# Minimum direct gaps of crystals of two elements

This table contains 14 crystals of two elements with their minimum direct gaps, calculated with r2SCAN in VASP. Structure relaxation was carried out with PBEsol prior to the calculations reported here. The mean atomic mass listed for each crystal follows directly from its formula.

| crystal | mean atomic mass (u) | minimum direct gap (eV) |
|---|---|---|
| AuCl (I4_1/amd) | 116.21 | 1.90 |
| Au2S3 (Fdd2) | 98.02 | 0.29 |
| SnSe2 (Fd-3m) | 92.22 | 0.71 |
| GeSe (R3m) | 75.80 | 0.34 |
| AlSb (Pa-3) | 74.37 | 0.31 |
| SnO2 (C222_1) | 50.24 | 2.76 |
| GeS2 (I-42d) | 45.58 | 3.11 |
| TiO2 (rutile) | 26.62 | 2.24 |
| AlF3 (R-3c) | 20.99 | 8.80 |
| BP (wurtzite) | 20.89 | 2.94 |
| Na2O (antifluorite) | 20.66 | 2.60 |
| Si3N4 (Fd-3m) | 20.04 | 4.03 |
| B6As (R-3m) | 19.97 | 2.97 |
| CO2 (P4_12_12) | 14.67 | 7.55 |

The largest minimum direct gap in the table is that of AlF3 (8.80 eV), the smallest that of Au2S3 (0.29 eV). Crystals with a higher mean atomic mass tend to have a smaller minimum direct gap. GeS2 departs from the tendency relative to Na2O: mean atomic mass 45.58 u against 20.66 u, minimum direct gap 3.11 eV against 2.60 eV. Its minimum direct gap is thus larger although its mean atomic mass is higher. The tendency also fails for AlF3 relative to B6As. With mean atomic mass values of 20.99 u and 19.97 u, AlF3 has the higher mean atomic mass, whereas its minimum direct gap of 8.80 eV is larger than the value of 2.97 eV for B6As. For AlF3 and Na2O, mean atomic mass is nearly the same, 20.99 u and 20.66 u. Minimum direct gap, at 8.80 eV and 2.60 eV, is clearly different.